## Calculated formation energy and mean nearest-neighbour distance of crystals of space group Pbca

For 9 crystals of space group Pbca, formation energy and mean nearest-neighbour distance were calculated with PBE using VASP. The results are given below.

| crystal | formation energy (eV/atom) | mean nearest-neighbour distance (Å) |
|---|---|---|
| WO3 | −2.168 | 1.81 |
| TiO2 | −3.056 | 1.89 |
| In2O3 | −1.546 | 2.16 |
| WSe3 | −0.130 | 2.37 |
| ZnAs | −0.125 | 2.48 |
| CdAs | −0.077 | 2.58 |
| ZnSb | −0.024 | 2.69 |
| AuSn2 | −0.137 | 2.79 |
| CdSb | −0.043 | 2.85 |

A higher formation energy mostly goes with a larger mean nearest-neighbour distance in this table. Compared with AuSn2, ZnAs has a higher formation energy (−0.125 eV/atom against −0.137 eV/atom) but a smaller mean nearest-neighbour distance (2.48 Å against 2.79 Å), contrary to the tendency. Of all entries, ZnSb shows the highest formation energy (−0.024 eV/atom) and TiO2 the lowest (−3.056 eV/atom).